The table covers 15 films that contain phosphorus. Its columns give the minimum direct gap and electron affinity, computed with r2SCAN in the unnamed plane-wave code. The geometries come from an earlier relaxation with PBEsol.

```
crystal            crystal structure                    film  minimum direct gap (eV)  electron affinity (eV)
SbPO4(010)                    P2_1/m                  10.9 Å                     4.19                   3.090
Li3PS4(100)                    I-42m                   8.3 Å                     2.43                   3.599
Al2InAsP2(11-20)                P3m1                   4.0 Å                     2.49                   3.630
Ga2In2BiP3(010)                   Cm                  10.2 Å                     1.10                   3.955
Ga3InSb2AsP(010)                  Cm                  10.5 Å                     1.08                   4.055
In5Bi2P3(100)                  I-4m2                   8.8 Å                     0.39                   4.059
AlIn2SbP2(010)                  Imm2                  10.6 Å                     1.00                   4.208
AlB2PN2(100)                    Imm2                   5.1 Å                     1.15                   4.399
In5Sb2P3(100)                  I-4m2                   6.5 Å                     0.85                   4.553
Al4SbP3(11-20)                   R3m                   9.9 Å                     0.96                   4.605
AlB2AsP2(11-20)                 P3m1                   8.3 Å                     0.58                   4.663
AsP(11-20)                         –  9 Å, As at the surface                     0.31                   4.800
Ga2AsP(110)                    I-42d                   5.9 Å                     0.78                   4.902
Ga5InP6(010)                      Cm                   5.8 Å                     0.82                   5.069
AlGa4InAs2P4(010)                 Cm                   5.9 Å                     0.59                   5.088
```

Here minimum direct gap and electron affinity mostly move in opposite directions. A larger minimum direct gap usually comes with a smaller electron affinity. Al4SbP3(11-20) and In5Bi2P3(100) break the pattern. With 0.96 eV against 0.39 eV, Al4SbP3(11-20) has the larger minimum direct gap. Its electron affinity of 4.605 eV is larger than the 4.059 eV of In5Bi2P3(100). SbPO4(010) has the largest minimum direct gap in the table, at 4.19 eV. AsP(11-20) has the smallest minimum direct gap, at 0.31 eV.